For 9 crystals that contain sulfur, the volume per atom and band gap were calculated with r2SCAN+rVV10 using VASP 6.6.1, and the values are given below.

| crystal | structure | volume per atom (Å³) | band gap (eV) |
|---|---|---|---|
| SiS2 | Ibam | 24.190 | 3.1 |
| SnS2 | Ibam | 28.889 | 2.4 |
| GeS2 | Ibam | 25.476 | 2.2 |
| SnS2 | P6_3mc | 22.977 | 1.6 |
| ZrSnS4 | P2/m | 23.096 | 0.3 |
| NbMoSe3S | P3m1 | 20.785 | 0.0 |
| ReWTe3S | P3m1 | 23.888 | 0.0 |
| WTeS | P-6m2 | 21.608 | 0.0 |
| NbWS4 | C2/m | 18.857 | 0.0 |

The band gap does not change in one direction along the series SiS2 3.1 eV, GeS2 2.2 eV, SnS2 (Ibam) 2.4 eV, in which a single element is replaced by the next one down its group. Crystals with a larger band gap tend to have a larger volume per atom as well.

One exception is given by SnS2 (P6_3mc), whose band gap (1.6 eV) is larger than that of ReWTe3S (0.0 eV) while its volume per atom (22.977 Å³) is smaller than that of ReWTe3S (23.888 Å³). A mean band gap of 0.0 eV is found for the 3 crystals that contain tungsten, compared with 1.6 eV for the rest.